We report here the band gap, density and lattice parameter a of 7 crystals of space group P4/m that contain oxygen, as calculated at the PBE level in Quantum ESPRESSO 7.5.

```
crystal        band gap (eV)  density (g/cm³)   a (Å)
Li2TaNbO6              2.071            5.506  5.4186
Li2TaPO6               1.874            5.498  5.0254
TaNbAg2O6              1.362            7.795  5.5883
Li2TaVO6               0.846            5.316  5.2604
Na2TaNbO6              1.970            5.638  5.5435
Sr4Zr2SnPbO12          1.770            6.094  5.8326
Li2TaSbO6              1.672            5.927  5.4130
```

In general, the lattice parameter a tends to be larger where the density is higher. This tendency is not without exceptions. Li2TaPO6 has a higher density than Li2TaVO6 (5.498 g/cm³ against 5.316 g/cm³), yet its lattice parameter a is smaller (5.0254 Å against 5.2604 Å). Sr4Zr2SnPbO12 shows the largest lattice parameter a (5.8326 Å) and Li2TaPO6 the smallest (5.0254 Å). Calculations with PBE typically overestimate volumes by a small amount and therefore underestimate densities slightly.